I ran PBEsol calculations in Quantum ESPRESSO for 6 crystals that contain manganese, and the table collects the resulting net spin moment per atom and formation energy. The mean atomic mass column comes from the chemical formula alone, not from the calculations.

<table>
<tr><th>crystal</th><th>structure</th><th>net moment per atom (μB)</th><th>formation energy (eV/atom)</th><th>mean atomic mass (u)</th></tr>
<tr><td>Li2MnF6</td><td>P4_2/mnm</td><td>0.33</td><td>-2.69</td><td>20.31</td></tr>
<tr><td>MnFeNi5Pt</td><td>Immm</td><td>1.23</td><td>-0.14</td><td>74.92</td></tr>
<tr><td>MnAlIn2O6</td><td>P-3m1</td><td>0.37</td><td>-2.02</td><td>40.76</td></tr>
<tr><td>MnFe3</td><td>Cmmm</td><td>1.80</td><td>0.04</td><td>55.62</td></tr>
<tr><td>Mn2NiPd</td><td>I4/mmm</td><td>2.19</td><td>0.01</td><td>68.75</td></tr>
<tr><td>LiMnF3</td><td>cubic perovskite</td><td>0.00</td><td>-2.33</td><td>23.77</td></tr>
</table>

Crystals with a larger net spin moment per atom tend to have a higher formation energy as well, though this is a tendency rather than a strict rule. An example that does not fit is Li2MnF6 against LiMnF3: 0.33 μB against 0.00 μB in net spin moment per atom, but -2.69 eV/atom against -2.33 eV/atom in formation energy, so the formation energy of Li2MnF6 is lower. At the top end of the net spin moment per atom column sits Mn2NiPd with 2.19 μB. At the bottom end sits LiMnF3 with 0.00 μB.